The table below lists the maximum shift of a host atom, outward shift of the neighbours and gap between filled and empty levels of 19 point defects in crystals that contain oxygen. I calculate all values with PBEsol in VASP 6.6.1.

```
crystal,crystal structure,defect,max. shift of a host atom (Å),mean outward shift of neighbours (Å),gap between filled and empty levels (eV)
GaInO3,R3c,"Ga vacancy, cell of 39 atoms",0.23,0.189,0.0
Mg2SiSnO6,R3,"Si-on-Mg antisite (site 2 of 2), cell of 40 atoms",0.41,0.074,1.2
SiGeSn2O8,P2/m,"Sn-on-Si antisite, cell of 48 atoms",0.21,0.201,1.5
MgZnO2,P3m1,"O vacancy (next to 3 Mg and 1 Zn), cell of 31 atoms",0.30,-0.078,1.2
TiGeO4,Cmmm,"O vacancy (next to 2 Ge and 1 Ti), cell of 23 atoms",0.13,0.015,0.2
MgZnW2O8,P2,"Mg-on-W antisite (site 1 of 2), cell of 24 atoms",0.18,0.121,0.0
BaZr2PbO6,Amm2,"O vacancy (site 3 of 4), cell of 29 atoms",0.45,0.125,1.5
ZnCdSnO4,Imma,"Sn-on-Zn antisite, cell of 28 atoms",0.15,0.137,0.0
Cu7AgO4,P2/m,"Cu vacancy (site 3 of 4), cell of 23 atoms",0.11,-0.088,0.0
AlGa2InO6,R3,"In-on-Ga antisite (site 1 of 2), cell of 40 atoms",0.16,0.117,2.6
AlHO2,Pmn2_1,"H vacancy, cell of 31 atoms",0.05,0.024,0.4
LaTaO4,Cmc2_1,"O vacancy (site 2 of 4), cell of 23 atoms",0.11,-0.054,0.3
FeBO3,R-3c,"B-on-Fe antisite, cell of 40 atoms",0.33,-0.072,0.7
SnSiO4,Pc,"O vacancy (site 2 of 4), cell of 23 atoms",0.61,-0.016,3.0
Sr2AlSbO6,Fm-3m,"Sr vacancy, cell of 39 atoms",0.10,0.098,0.0
ZrTiPb2O6,P4mm,"Pb vacancy (site 2 of 2), cell of 29 atoms",0.36,0.090,0.0
LiAlO2,P4_12_12,"O vacancy, cell of 31 atoms",0.27,0.011,3.5
ZrSn3O8,Immm,"O vacancy (site 3 of 3), cell of 23 atoms",0.37,-0.029,1.1
KLiTa2O6,C2,"Ta vacancy (site 2 of 2), cell of 29 atoms",0.69,0.038,0.0
```

The gap between filled and empty levels tells you little about the outward shift of the neighbours here. The two show no clear link in this table. The outward shift of the neighbours is largest for the Sn-on-Si antisite in SiGeSn2O8, at 0.201 Å, and smallest for the Cu vacancy in Cu7AgO4, at −0.088 Å.